Calculated with HF in VASP, the volume per atom and density of 8 crystals of two elements are listed here. Unlike the other columns, mean atomic mass is taken from the formula, not calculated.

```
crystal          mean atomic mass (u)  volume per atom (Å³)  density (g/cm³)
MgO (rock salt)                 20.15                  9.18              3.6
MgO (WC type)                   20.15                  9.49              3.5
GaN (WC type)                   41.87                  9.76              7.1
GaP (P4/mmm)                    50.35                 18.09              4.6
MgS (WC type)                   28.18                 19.18              2.4
NbTe (WC type)                 110.25                 21.26              8.6
SiTe (P6/mmm)                   77.84                 24.68              5.2
InAs (Amm2)                     94.87                 29.77              5.3
```

At the ends of the density range stand MgS, with 2.4 g/cm³, and NbTe, with 8.6 g/cm³. Crystals with a higher density mostly have a higher mean atomic mass as well. GaN and SiTe go against this tendency. The density of GaN is 7.1 g/cm³ and that of SiTe is 5.2 g/cm³, but the mean atomic mass of GaN, 41.87 u, is lower than that of SiTe, 77.84 u. The lower density of SiTe compared with GaN, despite heavier atoms, comes from a larger volume per atom: 24.68 Å³ against 9.76 Å³. Mean density: 3.2 g/cm³ for the 3 crystals that contain magnesium, 6.2 g/cm³ for the others.